## Table of band gap, electron affinity and ionisation energy for single layers

The table lists the band gap, electron affinity and ionisation energy of 12 single layers, calculated with r2SCAN in GPAW. The crystal structures were relaxed beforehand with PBEsol, a different method from the one used for these values.

```
crystal      band gap (eV)  electron affinity (eV)  ionisation energy (eV)
GaCl3                4.503                     3.8                     8.3
InClO                3.358                     4.7                     8.0
BiBrO                2.858                     4.6                     7.5
TiGeO3               2.031                     4.0                     6.0
PtS2                 2.028                     4.6                     6.6
WMoO4                1.294                     5.5                     6.8
Hf2Sn2Se5S3          1.163                     5.1                     6.3
ZnO                  1.143                     3.1                     4.2
SnSb2Te4             0.758                     4.1                     4.9
ZrSe2                0.704                     5.2                     5.9
GeSnSe4              0.468                     5.5                     6.0
Cr3CoS4Br4           0.194                     6.1                     6.3
```

- Of all the crystals listed, GaCl3 has the largest band gap (4.503 eV) and Cr3CoS4Br4 the smallest (0.194 eV).
- A larger band gap mostly goes with a higher ionisation energy in this table.
- Against this tendency, ZnO has a larger band gap than Cr3CoS4Br4 (1.143 eV against 0.194 eV) and still a lower ionisation energy (4.2 eV against 6.3 eV).